## Survey of density and mean nearest-neighbour distance across crystals of space group P4_2/mmc

Calculations with MACE-MPA-0 in MACE provided the density and mean nearest-neighbour distance of 12 crystals of space group P4_2/mmc, which are presented in the following table. Unlike the other columns, the mean atomic mass is not a result of the calculations but is obtained from the formula of each crystal.

| crystal | mean atomic mass (u) | density (g/cm³) | mean nearest-neighbour distance (Å) |
|---|---|---|---|
| PtSe | 137 | 10.23 | 2.4667 |
| PdSe | 93 | 6.83 | 2.4840 |
| RbCuAgBr4 | 82 | 3.78 | 2.6547 |
| PdS | 69 | 5.94 | 2.3557 |
| AgO | 62 | 6.89 | 2.1547 |
| PdO | 61 | 7.83 | 2.0548 |
| BaSrHfNbO6 | 59 | 6.88 | 2.2357 |
| BaSrHfTiO6 | 55 | 6.68 | 2.1829 |
| BaCaLuAsO6 | 52 | 6.63 | 2.0912 |
| MoH | 48 | 8.43 | 1.8379 |
| CuO | 40 | 5.90 | 1.9591 |
| GeH | 37 | 5.05 | 2.1142 |

For most pairs of crystals in the table, the one with the larger mean nearest-neighbour distance also has the higher mean atomic mass. An exception is RbCuAgBr4. Its mean nearest-neighbour distance (2.6547 Å) is larger than that of PtSe (2.4667 Å), yet its mean atomic mass, 82 u, is lower than the 137 u of PtSe. BaSrHfNbO6 and AgO likewise do not follow the tendency. BaSrHfNbO6 shows the larger mean nearest-neighbour distance, 2.2357 Å compared with 2.1547 Å for AgO, but its mean atomic mass, 59 u, is lower than the 62 u of AgO. RbCuAgBr4 shows the largest mean nearest-neighbour distance in the set, 2.6547 Å, while the smallest mean nearest-neighbour distance, 1.8379 Å, is found for MoH.